Crystals that contain indium: effective electron mass and band gap

The effective electron mass and band gap of 8 crystals that contain indium were calculated with LDA, using CP2K 2026.2, and are given in the table. All structures had been relaxed with PBE before these calculations. The mean atomic mass is fixed by the formula and is not a result of the runs.

```
crystal      structure  electron mass (mₑ)  mean atomic mass (u)  band gap (eV)
Sc2AlInN4         P2/m               0.502                 35.97           1.33
YScInN3           P3m1               0.463                 48.45           1.08
ScIn3O6             R3               0.251                 48.54           1.83
AlGaIn2O6           Cm               0.206                 42.23           1.25
Y2AlIn2N5         Imm2               0.196                 50.45           1.30
AlIn3Cd2O8        R-3m               0.164                 51.73           0.90
GaInO3              Cm               0.163                 46.51           0.95
Al2Ga3In3N8         Cm               0.117                 44.98           0.76
```

ScIn3O6 has the largest band gap at 1.83 eV. Al2Ga3In3N8 has the smallest band gap at 0.76 eV. Band gap tends to be larger where effective electron mass is larger. YScInN3 and Y2AlIn2N5 go against this: YScInN3 has the larger effective electron mass (0.463 mₑ against 0.196 mₑ) but the smaller band gap (1.08 eV against 1.30 eV). The 3 crystals that contain scandium have a mean band gap of 1.41 eV, the rest 1.03 eV.